This page collects the density and volume per atom of 14 crystals of space group C2/m, as calculated with SevenNet-0 in SevenNet. Unlike the other columns, the mean atomic mass comes straight from the formula rather than from the calculations.

```
crystal,density (g/cm³),mean atomic mass (u),volume per atom (Å³)
Li2CO3,2.162,12,9.461
Li5NbO5,3.092,19,10.136
LiCrO2,4.088,23,9.235
MgAl5,2.533,27,17.399
Ti5S8,3.474,38,18.229
Al5Ni4Cu,5.429,43,13.251
In2Ge2O7,5.456,44,13.471
Sr4TiSnO8,5.212,46,14.679
ZrNbN2,7.591,53,11.602
Zn4Te2SeS,6.188,78,21.058
Ta3Nb2C5,11.559,79,11.331
Rh3Te4,8.619,117,22.544
Ba3In2Sb4,5.615,125,37.089
TaSb2,10.166,141,23.110
```

Ba3In2Sb4 has the largest volume per atom in the table, at 37.089 Å³, while LiCrO2 has the smallest volume per atom, at 9.235 Å³. A larger volume per atom tends to go with a higher mean atomic mass, although not in every case. Comparing Ti5S8 and Ta3Nb2C5 shows an exception. The volume per atom is larger for Ti5S8 (18.229 Å³) than for Ta3Nb2C5 (11.331 Å³). The mean atomic mass, however, is lower for Ti5S8 (38 u) than for Ta3Nb2C5 (79 u). The same happens with MgAl5 and ZrNbN2: MgAl5 has the larger volume per atom (17.399 Å³ vs 11.602 Å³), while its mean atomic mass (27 u) is lower than that of ZrNbN2 (53 u). The 3 crystals that contain lithium have a mean volume per atom of 9.611 Å³, compared with 18.524 Å³ for the rest.